This section turns to 11 crystals of space group R3m that contain phosphorus, whose band gaps were computed with revTPSS as implemented in VASP and are listed in the table that follows. The calculations start from crystal structures that had already been relaxed with PBE. The mean atomic mass listed in the table is not a result of the calculations but follows directly from the chemical formula.

```
crystal,band gap (eV),mean atomic mass (u)
InBP2,0.00,47
GaIn3As3P,0.00,84
GaIn4Sb3P2,0.00,96
GaInSbP,0.00,84
GaInAsP,0.29,73
GaBP2,0.45,36
Al4SbAs2P,0.54,51
Ga3InP4,1.01,56
Al3Ga2AsP4,1.10,42
Al2AsP,1.35,40
AlGa3P4,1.47,45
```

The mean atomic mass and the band gap tend to run in opposite directions here: a higher mean atomic mass usually goes together with a smaller band gap. AlGa3P4 runs against this tendency: its mean atomic mass of 45 u is higher than that of GaBP2 (36 u), yet its band gap, 1.47 eV, is larger than the 0.45 eV found for GaBP2. A further exception is found for GaInAsP and InBP2. Of the two, GaInAsP has the higher mean atomic mass (73 u against 47 u), yet its band gap of 0.29 eV is larger than the 0.00 eV of InBP2. The mean band gap is 1.11 eV among the 4 crystals that contain aluminium and 0.25 eV among those that do not. The calculations do not indicate whether every crystal listed here can be made, and some of them are so far known only on paper.